### Point defects in crystals that contain tin: maximum gap near the Fermi level, maximum atomic spin moment and outward shift of the neighbours

This table covers 8 point defects in crystals that contain tin. Its columns give the maximum gap near the Fermi level, maximum atomic spin moment and outward shift of the neighbours, computed with PBE using VASP 6.6.1.

```json
[
  {"crystal": "BaSr2Ti2SnO9", "crystal structure": "P3m1", "defect": "Ti vacancy (site 2 of 2), cell of 29 atoms", "max. gap near the Fermi level (eV)": 2.1, "max. spin moment of an atom (μB)": 0.546, "mean outward shift of neighbours (Å)": 0.2},
  {"crystal": "MgCdSn2O6", "crystal structure": "R3", "defect": "Sn vacancy (site 1 of 2), cell of 39 atoms", "max. gap near the Fermi level (eV)": 1.1, "max. spin moment of an atom (μB)": 0.494, "mean outward shift of neighbours (Å)": 0.3},
  {"crystal": "Mg2GeSnO6", "crystal structure": "R3", "defect": "Mg vacancy (site 1 of 2), cell of 39 atoms", "max. gap near the Fermi level (eV)": 2.8, "max. spin moment of an atom (μB)": 0.267, "mean outward shift of neighbours (Å)": 0.1},
  {"crystal": "SiSnC2", "crystal structure": "P-4m2", "defect": "Si vacancy, cell of 31 atoms", "max. gap near the Fermi level (eV)": 0.8, "max. spin moment of an atom (μB)": 0.218, "mean outward shift of neighbours (Å)": 0.4},
  {"crystal": "CdSnF6", "crystal structure": "R-3", "defect": "Cd vacancy, cell of 31 atoms", "max. gap near the Fermi level (eV)": 3.9, "max. spin moment of an atom (μB)": 0.193, "mean outward shift of neighbours (Å)": 0.2},
  {"crystal": "Zn2GeSnO6", "crystal structure": "R3", "defect": "Zn-on-Sn antisite, cell of 40 atoms", "max. gap near the Fermi level (eV)": 1.3, "max. spin moment of an atom (μB)": 0.163, "mean outward shift of neighbours (Å)": 0.0},
  {"crystal": "Sr2ZrSnO6", "crystal structure": "I4/m", "defect": "Sr vacancy, cell of 29 atoms", "max. gap near the Fermi level (eV)": 3.8, "max. spin moment of an atom (μB)": 0.157, "mean outward shift of neighbours (Å)": 0.1},
  {"crystal": "K2SnAs2S6", "crystal structure": "P-3", "defect": "K vacancy, cell of 32 atoms", "max. gap near the Fermi level (eV)": 1.1, "max. spin moment of an atom (μB)": 0.043, "mean outward shift of neighbours (Å)": -0.1}
]
```

The Si vacancy in SiSnC2 has the largest outward shift of the neighbours here, 0.4 Å. The K vacancy in K2SnAs2S6 has the smallest, -0.1 Å. The outward shift of the neighbours and the maximum atomic spin moment tend to move together. A larger outward shift of the neighbours usually comes with a larger maximum atomic spin moment. There can be exceptions. Compare the Si vacancy in SiSnC2 with the Ti vacancy in BaSr2Ti2SnO9. The outward shift of the neighbours is 0.4 Å for the Si vacancy in SiSnC2 and 0.2 Å for the Ti vacancy in BaSr2Ti2SnO9. The maximum atomic spin moment is 0.218 μB for the Si vacancy in SiSnC2 and 0.546 μB for the Ti vacancy in BaSr2Ti2SnO9. So here the trend breaks, since the maximum atomic spin moment of the Si vacancy in SiSnC2 is smaller.